Here we look at 10 crystals that contain lead. For each one the table gives minimum optical phonon frequency, mean nearest-neighbour distance, maximum zone-centre phonon frequency without LO shift and density, calculated with r2SCAN using VASP.

\begin{tabular}{lrrrrr}
\hline
crystal & structure & min. optical phonon at Γ (cm⁻¹) & mean nearest-neighbour distance (Å) & max. phonon at Γ, no LO shift (cm⁻¹) & density (g/cm³) \\
\hline
SiPbP2 & I-42d & 48.76 & 2.426 & 491.4 & 5.4 \\
RbPb2PBr2 & P-6m2 & 34.53 & 3.165 & 219.2 & 5.9 \\
MoPbO3 & cubic perovskite & 32.21 & 2.165 & 567.4 & 9.1 \\
Ge7Pb & Amm2 & 28.90 & 2.494 & 267.3 & 5.9 \\
Pb2TeS & R-3m & 15.57 & 3.076 & 166.5 & 7.8 \\
SnPbSe2 & R-3m & -31.32 & 3.035 & 142.1 & 7.1 \\
Pb4Se3S & Pm-3m & -46.76 & 3.067 & 88.6 & 7.9 \\
VPb2O4 & I4/mmm & -62.41 & 2.123 & 535.8 & 9.3 \\
SrTi2PbO6 & P4mm & -68.30 & 2.041 & 775.6 & 6.6 \\
IrPb & P6/mmm & -111.34 & 2.812 & 166.6 & 15.4 \\
\hline
\end{tabular}

Sorting the rows by density reveals a pattern. Crystals whose density is higher tend to have a minimum optical phonon frequency that is lower, though not in every case. The tendency does not hold everywhere. Take MoPbO3 and SrTi2PbO6. The density of MoPbO3 is 9.1 g/cm³ and that of SrTi2PbO6 is 6.6 g/cm³, so MoPbO3 has the higher density. Even so, the minimum optical phonon frequency of MoPbO3 is higher than that of SrTi2PbO6, 32.21 cm⁻¹ compared with -68.30 cm⁻¹. Of all the crystals here, IrPb has the highest density, with 15.4 g/cm³. The lowest density is found for SiPbP2, with 5.4 g/cm³. The table lists imaginary frequencies as negative numbers. Where such a number appears, the structure is not stable in its present form.